For 7 crystals of space group I4/mmm, the table gives the density of states near the Fermi level and Fermi velocity, as calculated with WC in Quantum ESPRESSO. Structural relaxation was done separately, with PBEsol.

\begin{tabular}{lrr}
\hline
crystal & DOS within 0.2 eV of the Fermi level (states/eV per atom) & mean Fermi velocity (×10⁵ m/s) \\
\hline
Au & 0.29 & 13.7 \\
Cu & 0.31 & 10.8 \\
AgBi2 & 0.52 & 9.3 \\
ScAu2 & 0.35 & 5.8 \\
ScAg2 & 0.39 & 5.2 \\
ScCu2 & 0.38 & 5.0 \\
CoCu2 & 0.83 & 3.5 \\
\hline
\end{tabular}

Density of states near the Fermi level: maximum 0.83 states/eV per atom (CoCu2), minimum 0.29 states/eV per atom (Au). In most cases, the crystal with the higher density of states near the Fermi level has the lower Fermi velocity. This does not hold for AgBi2 and ScCu2. The density of states near the Fermi level of AgBi2, 0.52 states/eV per atom, exceeds the 0.38 states/eV per atom of ScCu2, but the Fermi velocity of AgBi2 is higher: 9.3 ×10⁵ m/s against 5.0 ×10⁵ m/s.